### Density of states near the Fermi level and formation energy across crystals of space group C2/m

For 9 crystals of space group C2/m, density of states near the Fermi level and formation energy were calculated with PBEsol, using VASP. The results are tabulated below. The mean atomic mass column comes from the chemical formula, not from the calculations.

```
crystal,DOS within 0.2 eV of the Fermi level (states/eV per atom),mean atomic mass (u),formation energy (eV/atom)
AlCdIr4B4,0.239,95,-0.2867
Sc2AlFeO6,0.267,27,-2.5414
ZnCu6,0.293,64,-0.0318
Li3Mg2Bi2,0.295,70,-0.1752
MgHg2,0.313,142,-0.2016
Au4Pd,0.329,179,-0.0577
Cd2Ge3,0.439,89,0.2180
NiCu3Ag2,0.446,78,0.1390
HfTa,1.309,180,0.1084
```

The highest density of states near the Fermi level in the table belongs to HfTa (1.309 states/eV per atom), the lowest to AlCdIr4B4 (0.239 states/eV per atom). In most pairs of crystals, the one with the higher formation energy also has the higher density of states near the Fermi level. ZnCu6 and MgHg2 go against this tendency. ZnCu6 has the higher formation energy (-0.0318 eV/atom against -0.2016 eV/atom), yet its density of states near the Fermi level is lower: 0.293 states/eV per atom against 0.313 states/eV per atom.